## Crystals of space group C2: effective hole mass and band gap

For each of 11 crystals of space group C2, the effective hole mass and band gap were calculated with PBEsol in CP2K and entered in the table below. The crystal structures had been relaxed beforehand with r2SCAN.

```
crystal       hole mass (mₑ)  band gap (eV)
LaYTa2O8                1.96            4.0
Y2TaNbO8                1.78            3.7
La3Y3Ta2O14             1.96            3.6
Si4GeSnO12              2.96            3.9
LuYSc2Ta4O16            2.06            3.8
Lu3Y3Ta2O14             1.69            3.4
Y3Ta2Al3O14             2.40            3.5
SnC3O8                  3.38            3.0
GaInCu2W4O16            1.92            0.7
WSnO5                   3.14            2.2
Y3Sc3Ta2O14             1.72            3.5
```

The band gap and the effective hole mass show no evident connection here. The largest band gap belongs to LaYTa2O8 (4.0 eV) and the smallest to GaInCu2W4O16 (0.7 eV). Averaged over the 7 crystals that contain tantalum, the band gap is 3.6 eV, against 2.5 eV for the others. Calculations of this kind do not show whether all of these crystals can be made, and some of them exist only on paper.